## Calculated transverse speed of sound, bulk modulus and Poisson's ratio, crystals that contain lead

For 10 crystals that contain lead I ran GFN1-xTB calculations in tblite. The table gives the resulting transverse speed of sound, bulk modulus and Poisson's ratio. I took the mean atomic mass from the formula, not from the calculations.

| crystal | mean atomic mass (u) | transverse speed of sound (km/s) | bulk modulus (GPa) | Poisson's ratio |
|---|---|---|---|---|
| CdPb5Se6 (C2/m) | 135.2 | 1.8 | 45.55 | 0.242 |
| Si6SnPb (R3m) | 61.8 | 1.8 | 46.00 | 0.370 |
| Ge5Sn4Pb (R3m) | 104.5 | 1.8 | 57.93 | 0.353 |
| Si2Ge4SnPb (I-4) | 84.1 | 2.4 | 69.19 | 0.312 |
| Si5Ge5PbC (Cm) | 60.2 | 2.9 | 81.52 | 0.294 |
| Si3Ge3PbC (P3m1) | 65.2 | 2.7 | 82.41 | 0.305 |
| Si5Ge4PbC2 (Cm) | 55.2 | 3.1 | 89.01 | 0.285 |
| Si4Ge2PbC3 (I-4m2) | 50.1 | 3.6 | 123.41 | 0.276 |
| Si4PbC5 (R3m) | 38.0 | 4.7 | 179.96 | 0.240 |
| Si4GePbN8 (F-43m) | 36.0 | 4.8 | 187.97 | 0.212 |

Of all entries, Si6SnPb has the highest Poisson's ratio (0.370) and Si4GePbN8 the lowest (0.212). A higher transverse speed of sound tends to go with a lower Poisson's ratio, though not in every case.

One exception: Si5Ge5PbC has a higher transverse speed of sound than CdPb5Se6, 2.9 km/s against 1.8 km/s, but its Poisson's ratio is higher, 0.294 against 0.242. I split the table: 3 crystals contain tin, with a mean Poisson's ratio of 0.345. The rest have a mean of 0.265.